Here are 8 sheets that contain tin with their energy above the bulk and mean nearest-neighbour distance. The values were calculated with rev-vdW-DF2, using VASP.

| crystal | form | energy above the bulk (J/m²) | mean nearest-neighbour distance (Å) |
|---|---|---|---|
| GeSnPI | 2 layers | 0.3 | 2.6486 |
| SnS | 3 layers | 0.5 | 2.6260 |
| SnF4 | 2 layers | 0.4 | 1.9681 |
| ZrTi2Sn2Se10 | 2 layers | 0.3 | 2.6197 |
| Sn2PbO3 | 2 layers | 0.4 | 2.2208 |
| SiSnPbC | single layer | 0.3 | 2.2074 |
| InSnSbTe4 | single layer | 0.4 | 3.0362 |
| CuSnO2 | 3 layers | 0.3 | 2.0211 |

The energy above the bulk does not follow the mean nearest-neighbour distance in any obvious way in this set. The mean nearest-neighbour distance ranges from 1.9681 Å for SnF4 up to 3.0362 Å for InSnSbTe4. GeSnPI and SnS have nearly the same mean nearest-neighbour distance (2.6486 Å and 2.6260 Å), but their energy above the bulk differs clearly: 0.3 J/m² against 0.5 J/m².